Calculations with PBEsol in VASP gave the density of states near the Fermi level and distance to the site's neighbours of 10 point defects in crystals that contain tantalum, which the table reports.

```
crystal     crystal structure                      defect  DOS within 0.4 eV of the Fermi level (states/eV per atom)  mean distance to neighbours (Å)
Ta3BeGa                  Cmmm  Sn-doped, cell of 30 atoms                                                      0.506                           2.7348
Ta3Nb3C2N                  P3                       25% S                                                      0.373                           2.3361
TaSiC2                   P3m1   P-doped, cell of 36 atoms                                                      0.333                           2.3620
TaSi2C3                  P3m1  Sb-doped, cell of 24 atoms                                                      0.319                           2.1474
ZrTa3C4                  C2/m                     8.33% W                                                      0.306                           2.2323
HfTa2Nb3N6               Amm2  Zr-doped, cell of 24 atoms                                                      0.290                           2.2556
Ti4TaC5                  R-3m                       20% N                                                      0.281                           2.1852
ZrTaC2                  P-3m1  Hf-doped, cell of 36 atoms                                                      0.251                           2.2945
TaNb7N8                  Pmm2                     14.3% V                                                      0.239                           2.1393
TaN                   WC type                    5.56% Nb                                                      0.065                           2.2262
```

In most cases, a larger distance to the site's neighbours goes with a higher density of states near the Fermi level. Hf-doped ZrTaC2 and Sb-doped TaSi2C3 depart from this tendency. The distance to the site's neighbours of Hf-doped ZrTaC2 is larger (2.2945 Å against 2.1474 Å), but its density of states near the Fermi level is lower (0.251 states/eV per atom against 0.319 states/eV per atom).